**Calculated formation energy, volume per atom and minimum direct gap of crystals that contain oxygen**

For 12 crystals that contain oxygen, the formation energy, volume per atom and minimum direct gap were calculated with PBEsol using VASP 6.6.1, and the results are given below. Unlike the other columns, the mean atomic mass is determined by the composition alone and does not come from the calculations.

<table>
<tr><th>crystal</th><th>mean atomic mass (u)</th><th>formation energy (eV/atom)</th><th>volume per atom (Å³)</th><th>minimum direct gap (eV)</th></tr>
<tr><td>Lu2MgTiO6 (P4/mmm)</td><td>51.8</td><td>-2.96</td><td>10.99</td><td>2.5</td></tr>
<tr><td>ScCuSO (R3m)</td><td>39.1</td><td>-1.78</td><td>14.46</td><td>1.1</td></tr>
<tr><td>ZrHfO4 (Cmmm)</td><td>55.6</td><td>-3.56</td><td>12.53</td><td>3.6</td></tr>
<tr><td>Mg4Zn3O7 (R3m)</td><td>29.0</td><td>-2.21</td><td>9.52</td><td>2.3</td></tr>
<tr><td>HfSiO4 (I-4m2)</td><td>45.1</td><td>-3.06</td><td>11.22</td><td>4.1</td></tr>
<tr><td>Ca2TaBiO6 (Pmm2)</td><td>56.6</td><td>-2.46</td><td>16.31</td><td>2.0</td></tr>
<tr><td>Ba3Ti2SnO9 (Cmm2)</td><td>51.4</td><td>-2.92</td><td>13.29</td><td>2.5</td></tr>
<tr><td>LaY2Al3O9 (Cm)</td><td>36.1</td><td>-3.19</td><td>12.00</td><td>2.3</td></tr>
<tr><td>Cs3GaO3 (C2/m)</td><td>73.8</td><td>-1.62</td><td>22.70</td><td>2.9</td></tr>
<tr><td>Li6SbAsO8 (P2)</td><td>22.9</td><td>-1.93</td><td>8.93</td><td>3.3</td></tr>
<tr><td>WMoO6 (P2_1/c)</td><td>47.0</td><td>-2.07</td><td>13.26</td><td>0.3</td></tr>
<tr><td>LaTaO4 (C2/c)</td><td>64.0</td><td>-3.33</td><td>13.53</td><td>4.1</td></tr>
</table>

- At the upper end of the range of volume per atom lies Cs3GaO3 with 22.70 Å³. At the lower end lies Li6SbAsO8 with 8.93 Å³.
- A tendency is seen for the volume per atom to be larger where the mean atomic mass is higher.
- Against this tendency, the volume per atom of Lu2MgTiO6 (10.99 Å³) is smaller than that of ScCuSO (14.46 Å³), even though the mean atomic mass of Lu2MgTiO6 (51.8 u) is higher than that of ScCuSO (39.1 u).